The entries in the table are the ionisation energy, electron affinity and minimum direct gap of 12 films that contain selenium, computed with HSE06@PBE in GPAW. The atomic positions and cell shapes had already been relaxed with PBEsol before the present calculations.

```
crystal          crystal structure    film  ionisation energy (eV)  electron affinity (eV)  minimum direct gap (eV)
TeSe(100)                       C2  22.3 Å                    5.30                    4.65                    0.856
PdPtSe4(010)                P2_1/c  11.8 Å                    5.14                    4.40                    0.972
PbSe(001)                rock salt  15.2 Å                    4.65                    3.68                    0.997
GeSe(11-20)                    R3m   9.8 Å                    4.88                    4.02                    1.145
Sn2SeS(100)                 Pmn2_1   4.1 Å                    5.21                    3.81                    1.565
Tl3AsSe3(11-20)                R3m   9.7 Å                    4.99                    3.39                    1.598
In2CdSe4(101)                I-42m  10.4 Å                    6.27                    4.47                    1.814
Cd3Te2Se(100)                 Imm2   6.8 Å                    5.80                    3.56                    2.242
Pb2SeS(100)                 P4/nmm   4.3 Å                    5.26                    3.01                    2.378
BiSeCl(001)                   Pnma  11.2 Å                    6.38                    3.97                    2.467
SrSe(110)                rock salt  11.0 Å                    4.63                    2.04                    2.590
Mg3Se2S(100)                 I-4m2   6.2 Å                    6.53                    2.96                    3.707
```

The largest minimum direct gap in the table belongs to Mg3Se2S(100) (3.707 eV), the smallest to TeSe(100) (0.856 eV). As a rule, though not always, a crystal with a larger minimum direct gap has a smaller electron affinity. In2CdSe4(101) and PbSe(001) show that the rule can fail. The minimum direct gap is larger for In2CdSe4(101) (1.814 eV) than for PbSe(001) (0.997 eV), whereas the electron affinity is larger for In2CdSe4(101) (4.47 eV) than for PbSe(001) (3.68 eV). A further exception is found for BiSeCl(001) and Tl3AsSe3(11-20). The minimum direct gap of BiSeCl(001) is larger (2.467 eV against 1.598 eV), yet its electron affinity is larger (3.97 eV against 3.39 eV).